### Films that contain sulfur: surface energy and band gap

The following table gives the surface energy and band gap for 8 films that contain sulfur. Every entry is the result of an r2SCAN+D3(BJ) calculation performed with the unnamed plane-wave code.

| crystal | crystal structure | film | surface energy (J/m²) | band gap (eV) |
|---|---|---|---|---|
| Ag2GeTeS2(010) | Imm2 | 17.8 Å | 0.42 | 0.51 |
| La4S3N2(100) | Pnnm | 13.6 Å | 1.35 | 0.74 |
| BaTiS4(001) | C2/c | 5.6 Å | 0.33 | 1.82 |
| Sc4Se2SO3(100) | C2 | 4.4 Å | 0.52 | 2.15 |
| KYS2(11-20) | R-3m | 6.1 Å | 0.98 | 2.16 |
| Mg2SnS3(10-10) | P-3m1 | 6.6 Å | 0.67 | 2.54 |
| LiCuS(11-20) | P6_3/mmc | 3.9 Å | 0.77 | 2.69 |
| CdSO4(100) | Pmn2_1 | 9.8 Å | 0.62 | 3.59 |

Of the crystals in the table, CdSO4(100) has the largest band gap, 3.59 eV, and Ag2GeTeS2(010) the smallest, 0.51 eV. The surface energy gives little indication of the band gap here. The two do not appear to be related in any clear way.